Here we compare change in volume per atom and substitution energy for 10 point defects in crystals that contain germanium. The values come from calculations with PET-OMat-S, run in UPET.

```
crystal     crystal structure                                                               defect  change in volume (%)  substitution energy (eV)
Ti6Ni16Ge7              Fm-3m                                           Hf-doped, cell of 29 atoms                 0.929                    −0.441
Si7Ge6Sn                  R3m                                           Al-doped, cell of 42 atoms                 0.483                     0.117
Pt2SiGe                Pmc2_1                                           As-doped, cell of 32 atoms                 0.377                     0.545
Si5Ge6Sn                 P3m1                                           Ga-doped, cell of 36 atoms                 0.370                    −0.077
Ti3V2Ge3             P6_3/mcm                                           Fe-doped, cell of 32 atoms                −0.508                     0.757
Hf3Ge2                 P4/mbm                                           Nb-doped, cell of 30 atoms                −0.786                     0.064
Cu2GeSe3                 Imm2                                            P-doped, cell of 30 atoms                −1.272                     0.591
SiGe3                  P6_3mc  B-doped, −1.6% biaxial strain in the (0001) plane, cell of 32 atoms                −1.367                     0.530
ZnCu2GeSe4                I-4                                            B-doped, cell of 32 atoms                −2.320                     2.342
Si3Ge5                    R3m                                            B-doped, cell of 32 atoms                −2.635                     0.871
```

There is a tendency here. Crystals with a higher substitution energy mostly show a smaller change in volume per atom. As-doped Pt2SiGe goes against this. Its substitution energy is higher than that of Nb-doped Hf3Ge2, 0.545 eV against 0.064 eV. Yet its change in volume per atom is larger: 0.377 % against −0.786 %. Look also at Fe-doped Ti3V2Ge3 and B-doped SiGe3. With 0.757 eV, Fe-doped Ti3V2Ge3 has the higher substitution energy of the two, while B-doped SiGe3 has 0.530 eV. In change in volume per atom, though, Fe-doped Ti3V2Ge3 comes out larger, with −0.508 % against −1.367 % for B-doped SiGe3. Substitution energy spans from −0.441 eV for Hf-doped Ti6Ni16Ge7 to 2.342 eV for B-doped ZnCu2GeSe4. So B-doped ZnCu2GeSe4 has the highest substitution energy and Hf-doped Ti6Ni16Ge7 the lowest substitution energy.

All defects here are neutral. Energies refer to atoms exchanged with the pure elements.